**Computed values for films that contain nitrogen: work function and density of states near the Fermi level**

These are my PBE results from CP2K 2026.2 for 11 films that contain nitrogen, listing the work function and density of states near the Fermi level of each. Before these calculations, the geometries had already been relaxed with PBEsol.

```
crystal          crystal structure    film  work function (eV)  DOS within 0.2 eV of the Fermi level (states/eV per atom)
TaNbCN(11-20)                  R3m   7.8 Å               3.946                                                       0.40
Hf4Al2CN(11-20)              P-3m1   8.0 Å               3.211                                                       0.59
HfTiN(010)                    Cmmm   7.5 Å               3.545                                                       0.93
Zr2Ti3N5(001)                 C2/m   4.9 Å               2.180                                                       0.41
Zr2N(001)                   rutile   6.5 Å               3.034                                                       0.90
ZrTi2N3(010)                  Immm   6.5 Å               2.725                                                       0.37
Zr2Hf3TiN6(100)               C2/m   9.5 Å               2.976                                                       0.43
Ti2N(001)                   rutile   7.5 Å               2.888                                                       0.91
ZrTi3N4(010)                  C2/m   6.1 Å               3.088                                                       0.48
Ta2NbN3(10-10)               P-62m  18.0 Å               4.727                                                       0.30
ZrHfCN(11-20)                  R3m   4.9 Å               3.355                                                       0.41
```

The density of states near the Fermi level ranges from 0.30 states/eV per atom for Ta2NbN3(10-10) up to 0.93 states/eV per atom for HfTiN(010). I can't see any clear relation between the density of states near the Fermi level and the work function in this table.